Computed outward shift of the neighbours and maximum shift of a host atom of selected point defects in crystals that contain hafnium

Listed are 10 point defects in crystals that contain hafnium with their outward shift of the neighbours and maximum shift of a host atom, as calculated by MACE-MPA-0 in MACE 0.3.16.

| crystal | crystal structure | defect | mean outward shift of neighbours (Å) | max. shift of a host atom (Å) |
|---|---|---|---|---|
| ZrHf3O8 | P-42m | O vacancy (next to 1 Hf and 1 Zr), cell of 47 atoms | 0.24 | 0.259 |
| HfTi5N6 | P2/m | N vacancy (site 3 of 4), cell of 23 atoms | 0.06 | 0.080 |
| ZrHf5N6 | C2/m | Zr-on-Hf antisite (site 1 of 3), cell of 36 atoms | 0.05 | 0.061 |
| Zr3HfO8 | Amm2 | O vacancy (site 3 of 6), cell of 23 atoms | 0.03 | 0.152 |
| HfTiC2 | R-3m | Hf vacancy, cell of 27 atoms | 0.10 | 0.098 |
| Zr3HfCN3 | R3m | Hf-on-Zr antisite (site 3 of 3), cell of 32 atoms | -0.03 | 0.028 |
| HfC | rock salt | Hf vacancy, cell of 31 atoms | 0.09 | 0.093 |
| HfO2 | P4_2/nmc | O vacancy, cell of 23 atoms | 0.08 | 0.153 |
| ZrHfO4 | Pmn2_1 | Hf-on-Zr antisite, cell of 24 atoms | -0.02 | 0.028 |
| Hf | fcc | Hf vacancy, cell of 26 atoms | 0.04 | 0.041 |

Crystals with a larger maximum shift of a host atom tend to have a larger outward shift of the neighbours as well, though not without exceptions. The tendency does not hold for the O vacancy in Zr3HfO8 compared with the N vacancy in HfTi5N6. With maximum shift of a host atom values of 0.152 Å and 0.080 Å, their outward shifts of the neighbours are 0.03 Å and 0.06 Å, so the outward shift of the neighbours of the O vacancy in Zr3HfO8 is smaller. For the O vacancy in ZrHf3O8, an outward shift of the neighbours of 0.24 Å is obtained, the largest in the table. The smallest, -0.03 Å, is obtained for the Hf-on-Zr antisite in Zr3HfCN3.